**Ionisation energy, band gap and electron affinity of films that contain silicon**

For 7 films that contain silicon I calculated the ionisation energy, band gap and electron affinity with PBE, using VASP. The results are in the table. The crystal structures had been relaxed with PBEsol before these calculations.

| crystal | crystal structure | film | ionisation energy (eV) | band gap (eV) | electron affinity (eV) |
|---|---|---|---|---|---|
| ZnSiN2(11-20) | R3m | 4.6 Å | 5.536 | 1.05 | 4.48 |
| SiO2(010) | Pna2_1 | 7.1 Å | 7.969 | 3.64 | 4.33 |
| SiGe(001) | C2/c | 8.3 Å, H-capped | 4.963 | 1.44 | 3.52 |
| Si2N2O(010) | Cmc2_1 | 8.3 Å | 6.536 | 3.02 | 3.51 |
| SiGe4Sn(100) | Imm2 | 4.1 Å, H-capped | 4.852 | 1.49 | 3.36 |
| SiGe3(10-10) | P6_3mc | 3.4 Å, H-capped | 4.870 | 1.72 | 3.15 |
| Si2Ge3Sn(11-20) | P3m1 | 4.1 Å, H-capped | 4.951 | 2.01 | 2.94 |

The smallest electron affinity belonged to Si2Ge3Sn(11-20) (2.94 eV) and the largest electron affinity to ZnSiN2(11-20) (4.48 eV). There was a general tendency for a higher ionisation energy to go with a larger electron affinity. One exception was Si2Ge3Sn(11-20): its ionisation energy was higher than that of SiGe4Sn(100) (4.951 eV against 4.852 eV), yet its electron affinity was smaller (2.94 eV against 3.36 eV). The 4 crystals that contain germanium had a mean electron affinity of 3.24 eV, against 4.11 eV for the rest.